# Elastic constant C44, volume per atom and elastic constant C33 for a set of crystals of space group R3

For 14 crystals of space group R3, we calculated the elastic constant C44, volume per atom and elastic constant C33 with SevenNet-l3i5 as implemented in SevenNet. The calculations say nothing about whether each of these crystals can be made. Several exist only on paper.

```
crystal     C44 (GPa)  volume per atom (Å³)  C33 (GPa)
ZrTiNi2O6       58.43                11.046        206
ZrTiZn2O6       13.81                11.428        183
MgHf2ZnO6       35.20                11.836        193
LaFe2RuO6       40.61                12.127        157
CaSc2TiO6       62.41                12.165        224
HfTiInCuO6      34.30                12.177        141
CaSc2HfO6       65.64                12.748        206
Sc2RuBiO6       49.96                12.828        160
CaSc2ZrO6       64.64                12.880        198
SiGeSn2O6        1.45                14.905         16
Li2Nb2S3O3       6.32                15.241        126
La3ScO6         42.78                15.988        119
Al2Hg3S6        13.36                25.518         64
AlIn6Sb7        11.43                35.586         59
```

CaSc2HfO6 shows the highest elastic constant C44, 65.64 GPa. At the other end, SiGeSn2O6 has the lowest elastic constant C44, 1.45 GPa. A higher elastic constant C33 generally goes with a higher elastic constant C44, although not in every case.

ZrTiZn2O6 and La3ScO6 run against this tendency. ZrTiZn2O6 has the higher elastic constant C33 of the two (183 GPa against 119 GPa), yet its elastic constant C44 is lower (13.81 GPa against 42.78 GPa). A further exception is found for MgHf2ZnO6 relative to Sc2RuBiO6. Its elastic constant C33 of 193 GPa is higher than the value of 160 GPa for Sc2RuBiO6. Its elastic constant C44, however, is lower, at 35.20 GPa compared with 49.96 GPa. The elastic constant C44 increases steadily along the series CaSc2TiO6 62.41 GPa, CaSc2ZrO6 64.64 GPa, CaSc2HfO6 65.64 GPa, in which a single element moves down its group.